The minimum direct gap and effective electron mass of crystals of three elements

Listed below are the minimum direct gap and effective electron mass of 13 crystals of three elements, each of them calculated at the GLLB-SC level with GPAW 26.7.0. Structural relaxation had been performed earlier with PBE, and the resulting crystal structures were used as they were.

```
crystal,structure,minimum direct gap (eV),electron mass (mₑ)
ZrSi2O6,C2,9.08,0.635
NaYS2,R-3m,5.16,0.588
Ca2NF,P-3m1,4.03,0.453
Ba2TeO,P3m1,3.51,0.435
MgZn3Se4,P3m1,2.43,0.139
Ga8SbP7,Cm,0.68,0.170
Sr2TeCl2,Ibam,5.73,0.542
SrClF,P4/nmm,10.15,0.593
CsSrBr3,P1,8.21,0.409
GaAlN2,Pmn2_1,4.39,0.265
Ga2CdTe4,I-4,1.76,0.131
Zr2SnN4,Imma,2.99,0.352
Mg3Zn2O5,C2/m,4.84,0.345
```

Of all the crystals listed, ZrSi2O6 shows the largest effective electron mass (0.635 mₑ), while the smallest effective electron mass belongs to Ga2CdTe4 (0.131 mₑ). On the whole, crystals with a larger minimum direct gap also tend to have a larger effective electron mass, although the tendency is not without exceptions. Mg3Zn2O5 runs against this tendency: its minimum direct gap of 4.84 eV is larger than that of Ba2TeO (3.51 eV), yet its effective electron mass, 0.345 mₑ, is smaller than the 0.435 mₑ found for Ba2TeO.